We calculated the minimum direct gaps of 13 crystals that contain germanium with PBEsol, using GPAW 26.7.0 with local orbitals, and collected the results in the table below. We list the mean atomic mass for reference. It is taken from the formula rather than computed.

| crystal | structure | mean atomic mass (u) | minimum direct gap (eV) |
|---|---|---|---|
| Tl2Ge2Br3Cl3 | P-4m2 | 90.01 | 0.2 |
| GeS | R3m | 52.34 | 0.2 |
| Sc2GeTe2Se2 | Imm2 | 82.24 | 0.3 |
| Si3GeC2 | C2 | 30.15 | 0.4 |
| Si2GePbO8 | C2/m | 38.67 | 1.1 |
| GeTeO4 | Cmmm | 44.04 | 1.6 |
| ZnGeN2 | Pna2_1 | 41.51 | 1.9 |
| HfSi2Ge4SnO16 | C2/m | 37.49 | 1.9 |
| SiGeSn2O8 | P1 | 38.84 | 2.7 |
| ZrGeO4 | C2/m | 37.98 | 3.6 |
| Mg2GeH2O5 | Imm2 | 20.33 | 3.8 |
| SiGeO4 | F-43m | 27.45 | 4.3 |
| Si3GeO8 | P3 | 23.74 | 5.0 |

As a rule of thumb for this table, the higher the mean atomic mass, the smaller the minimum direct gap, although the trend is not strict. One exception is SiGeSn2O8 compared with Si3GeC2: SiGeSn2O8 has the higher mean atomic mass of the two (38.84 u against 30.15 u), yet its minimum direct gap is larger (2.7 eV against 0.4 eV). If we take only the 8 crystals that contain oxygen, the mean minimum direct gap is 3.0 eV. For the rest it is 0.6 eV.

One limit to keep in mind: calculations of this kind do not show whether a crystal can be made, and some of these exist only on paper.